# Crystals of two elements and their computed bulk moduli

Using the unnamed code with r2SCAN, the bulk moduli were calculated for 14 crystals of two elements, and the table below presents them side by side. The column for mean atomic mass stands apart from the rest, because it is determined by the formula rather than obtained from the calculations.

| crystal | mean atomic mass (u) | bulk modulus (GPa) |
|---|---|---|
| LaCu2 (AlB2 type) | 88.7 | 70 |
| PtSn2 (Fm-3m) | 144.2 | 106 |
| GdRh (CsCl type) | 130.1 | 109 |
| NiSe (R3m) | 68.8 | 111 |
| TiAl3 (I4/mmm) | 32.2 | 116 |
| TiSi (Cmmm) | 38.0 | 131 |
| CeO2 (P4_2/mnm) | 57.4 | 134 |
| ZrAu2 (I4/mmm) | 161.7 | 157 |
| SiNi (Pnma) | 43.4 | 180 |
| Pt3In (Pm-3m) | 175.0 | 219 |
| ZrB2 (AlB2 type) | 37.6 | 242 |
| HfPt3 (Pm-3m) | 190.9 | 251 |
| CrIr3 (Pm-3m) | 157.2 | 315 |
| WC (Fm-3m) | 97.9 | 383 |

No clear trend emerges when the bulk modulus is set against the mean atomic mass for the crystals listed here.